# Crystals of space group Pm: density and volume per atom

The following table gives calculated density and volume per atom for 9 crystals of space group Pm. The calculations used PBEsol and were carried out with VASP 6.6.1.

| crystal | density (g/cm³) | volume per atom (Å³) |
|---|---|---|
| ZrHfW2Si4 | 10.10 | 15.4 |
| ZrTa2NbSi3Ge | 8.91 | 16.4 |
| Ni2Pd2SiGe3 | 8.40 | 14.2 |
| In6As4PN | 5.68 | 25.2 |
| GeSn | 5.57 | 28.5 |
| Ti7IrSi8 | 5.44 | 14.3 |
| KNa2TaNb2O9 | 5.29 | 12.5 |
| Si3GeC4 | 2.91 | 14.6 |
| Ca4Cl5F3 | 2.86 | 19.1 |

No systematic connection between the volume per atom and the density is apparent in these data. To convert from atomic quantities, divide the mean atomic mass in u by the volume per atom in Å³ and multiply by 1.6605. The result is the density in g/cm³. Values of the volume per atom lie between 12.5 Å³, for KNa2TaNb2O9, and 28.5 Å³, for GeSn.